## The volume per atom, density and formation energy of crystals of space group P2/m that contain copper from calculation

Below are the volume per atom, density and formation energy of 9 crystals of space group P2/m that contain copper, obtained from PBE calculations in VASP. Unlike the other columns, the mean atomic mass comes from the formula, not from the calculations.

```
crystal	volume per atom (Å³)	density (g/cm³)	formation energy (eV/atom)	mean atomic mass (u)
CoCu2Ag	13.27	9.19	0.272	73.5
CrCuWS4	19.31	5.25	-0.419	61.1
AlCu7	12.33	7.94	-0.065	59.0
AlCu5	12.45	7.67	-0.089	57.5
ScInCu2O4	13.73	5.30	-1.741	43.9
Mn3Al6NiCu2	12.98	5.46	-0.328	42.7
ScGaCu2O4	12.30	5.16	-1.819	38.2
ScAlCu2O4	11.67	4.68	-2.179	32.9
Li3CuB4C4	8.00	3.04	-0.264	14.6
```

- Crystals with a higher density tend to have a higher formation energy as well.
- One departure from this trend concerns ScInCu2O4 and Li3CuB4C4. Although the density of ScInCu2O4 is higher (5.30 g/cm³ versus 3.04 g/cm³), its formation energy is lower (-1.741 eV/atom versus -0.264 eV/atom).
- Averaged over the 3 crystals that contain oxygen, the formation energy is -1.913 eV/atom, against -0.149 eV/atom for the rest.